Using CP2K 2026.2, the band gap and lattice parameter b of 8 crystals of space group Ibam were calculated with LDA. The results are set out in the table below. The mean atomic mass needs no calculation of this kind, since it follows from the formula alone.

```
crystal,band gap (eV),mean atomic mass (u),b (Å)
GeTe,0.000,100,13.3461
Na2ZnSe2,1.840,54,11.5247
Na2CdSe2,1.201,63,11.2710
Na2MgSe2,1.921,46,11.0100
ZnSiO3,3.577,28,10.7197
Na2CaSe2,2.006,49,10.5001
SiS2,2.329,31,9.1064
SiSe2,1.305,62,9.0941
```

The largest band gap in the table belongs to ZnSiO3, at 3.577 eV, and the smallest to GeTe, at 0.000 eV. There is a tendency for mean atomic mass and band gap to run in opposite directions: a higher mean atomic mass generally comes with a smaller band gap. Not every pair fits, however. For Na2CaSe2 and Na2MgSe2 the mean atomic mass is 49 u and 46 u, and the band gap is 2.006 eV and 1.921 eV, so the higher mean atomic mass here goes with the larger band gap. The 3 crystals that contain silicon have a mean band gap of 2.404 eV, the others one of 1.394 eV.